### Point defects in crystals that contain tellurium and their calculated maximum gap near the Fermi level, distance to the site's neighbours, substitution energy and change in volume per atom

The table below gives the maximum gap near the Fermi level, distance to the site's neighbours, substitution energy and change in volume per atom of 7 point defects in crystals that contain tellurium. I calculated all values with r2SCAN+D3(BJ) in VASP 6.6.1.

\begin{tabular}{lrrrrrr}
\hline
crystal & crystal structure & defect & max. gap near the Fermi level (eV) & mean distance to neighbours (Å) & substitution energy (eV) & change in volume (\%) \\
\hline
As2Te3 & P-1 & Bi-doped, cell of 50 atoms & 0.575 & 2.9954 & -0.531 & 1.223 \\
W2TeSe2S & P3m1 & Br-doped, cell of 24 atoms & 0.344 & 2.6691 & 1.504 & 0.749 \\
Sb2Te3 & R-3m & Lu-doped, cell of 35 atoms & 0.625 & 3.0294 & -3.395 & 0.527 \\
W2Te2SeS & P3m1 & As-doped, cell of 24 atoms & 0.325 & 2.5486 & 1.574 & 0.031 \\
GaInTeSe & R3m & Bi-doped, cell of 28 atoms & 0.649 & 2.6884 & 1.452 & -0.406 \\
CdPbTe2 & R3m & In-doped, cell of 28 atoms & 0.486 & 2.8783 & 0.178 & -0.745 \\
Sb4Te5Se & R3m & As-doped, cell of 40 atoms & 0.216 & 2.7953 & 0.766 & -1.432 \\
\hline
\end{tabular}

At 3.0294 Å, the distance to the site's neighbours of Lu-doped Sb2Te3 is the largest in the set. The smallest distance to the site's neighbours belongs to As-doped W2Te2SeS, with 2.5486 Å. The order of the crystals by distance to the site's neighbours is the exact reverse of their order by substitution energy. Crystals that contain selenium, of which there are 4, average 2.6753 Å in distance to the site's neighbours, while the others average 2.9677 Å.

The defect energies are for neutral defects, with atoms exchanged with the pure elements.